# Table of elastic constant C33, elastic constant C11, density and minimum optical phonon frequency for crystals of four elements

Calculated quantities: elastic constant C33, elastic constant C11, density and minimum optical phonon frequency. Set: 6 crystals of four elements. Method: SevenNet-0. Program: SevenNet.

```
crystal             C33 (GPa)  C11 (GPa)  density (g/cm³)  min. optical phonon at Γ (cm⁻¹)
InAgAuPd (P3m1)         155.0       73.8            10.27                               76
Th2BiPTe2 (P-4m2)       105.9       91.3             9.22                               30
GaIn4As2P3 (I-4m2)       85.9       93.4             4.85                               46
ErNbInC (P6_3mc)        200.4      155.3             8.76                               33
BaNaTi2O6 (P4/mmm)      262.8      258.8             4.68                             -187
HfZn2SnO6 (R3)          232.1      285.9             7.37                               79
```

Density ranges from 4.68 g/cm³ for BaNaTi2O6 to 10.27 g/cm³ for InAgAuPd. Density and elastic constant C11 tend to move in opposite directions in this table. ErNbInC and GaIn4As2P3 deviate from this tendency. ErNbInC has the higher density of the two (8.76 g/cm³ against 4.85 g/cm³), yet its elastic constant C11 is higher than that of GaIn4As2P3 (155.3 GPa against 93.4 GPa). Phonon frequencies are tabulated in the usual convention, with imaginary frequencies entered as negative numbers. Any negative entry therefore marks the structure as unstable in its present form.